Using SIESTA at the LDA level, the density, density of states near the Fermi level and volume per atom were worked out for 15 crystals that contain gold, as the table shows. The column of mean atomic masses derived from the formulas, not from the calculations.

```
crystal,structure,density (g/cm³),DOS within 0.2 eV of the Fermi level (states/eV per atom),mean atomic mass (u),volume per atom (Å³)
Ga2Au2TeSe3,P3m1,7.239,0.368,112,25.746
GaAuAsP,R3m,7.253,0.381,93,21.326
GaAuTeSe,P-3m1,8.160,0.624,118,24.078
Li2AuSb,F-43m,8.169,0.073,83,16.902
LiGaAu,half-Heusler,8.600,0.415,91,17.612
MgAu2Sn2Pb,R3m,9.992,0.409,144,23.899
Zr2Au,I4/mmm,10.583,0.523,126,19.844
In2Ni2Au,P3m1,11.119,0.509,109,16.248
In2AuBi2,I4mm,11.193,0.514,169,25.058
In2AuPd2,P3m1,11.521,0.377,128,18.433
ScAlAu2,Heusler,11.551,0.437,116,16.743
Cu3Au3Sn2,Amm2,13.216,0.260,127,16.003
ZrInAu2,Heusler,13.467,0.334,150,18.495
BeAu,CsCl type,13.917,0.227,103,12.289
InAu2Pd,P4/mmm,15.280,0.404,154,16.713
```

The volume per atom ranged from 12.289 Å³ for BeAu to 25.746 Å³ for Ga2Au2TeSe3. Crystals with a higher density mostly had a smaller volume per atom. A counterexample came from In2AuBi2 and Li2AuSb: with 11.193 g/cm³ the density of In2AuBi2 was higher than the 8.169 g/cm³ of Li2AuSb, but its volume per atom of 25.058 Å³ was larger than 16.902 Å³. The higher density of In2AuBi2 came entirely from the weight of its atoms. They averaged 169 u, while those of Li2AuSb averaged 83 u. That difference outweighed the larger volume per atom of In2AuBi2, because density is mean atomic mass divided by volume per atom. GaAuTeSe and Li2AuSb had nearly the same density, 8.160 g/cm³ and 8.169 g/cm³, but clearly different volumes per atom: 24.078 Å³ and 16.902 Å³.